Data on crystals of space group P3m1: elastic constant C13, mean nearest-neighbour distance and longitudinal speed of sound

The table below gives the elastic constant C13, mean nearest-neighbour distance and longitudinal speed of sound of 12 crystals of space group P3m1, calculated with SevenNet-0 in SevenNet. It should be borne in mind that calculations such as these do not establish whether the crystals can be made. Several exist only on paper.

| crystal | C13 (GPa) | mean nearest-neighbour distance (Å) | longitudinal speed of sound (km/s) |
|---|---|---|---|
| Al2GaAs3 | 39 | 2.479 | 5.117 |
| NbSi7C8 | 110 | 1.904 | 9.718 |
| AlCoCu | 92 | 2.507 | 5.716 |
| TiCrC | 68 | 2.029 | 6.606 |
| MgCd3Te2Se2 | 29 | 2.720 | 3.257 |
| Zn4TeSe3 | 34 | 2.510 | 3.848 |
| ZnCd2HgTe4 | 25 | 2.803 | 2.865 |
| ZnBeS2 | 44 | 2.182 | 6.112 |
| YAlO3 | 28 | 1.968 | 4.990 |
| InNi2CuBi | 63 | 2.564 | 3.130 |
| Al3CoCu | 85 | 2.428 | 6.062 |
| La2LuY3O9 | 91 | 2.321 | 5.006 |

The values of mean nearest-neighbour distance span the interval between NbSi7C8, with 1.904 Å, and ZnCd2HgTe4, with 2.803 Å. There is a general tendency for a larger mean nearest-neighbour distance to be accompanied by a lower longitudinal speed of sound. One departure from the tendency involves Al3CoCu and YAlO3. Although Al3CoCu has the larger mean nearest-neighbour distance of the two, at 2.428 Å against 1.968 Å, its longitudinal speed of sound of 6.062 km/s is higher than the 4.990 km/s of YAlO3.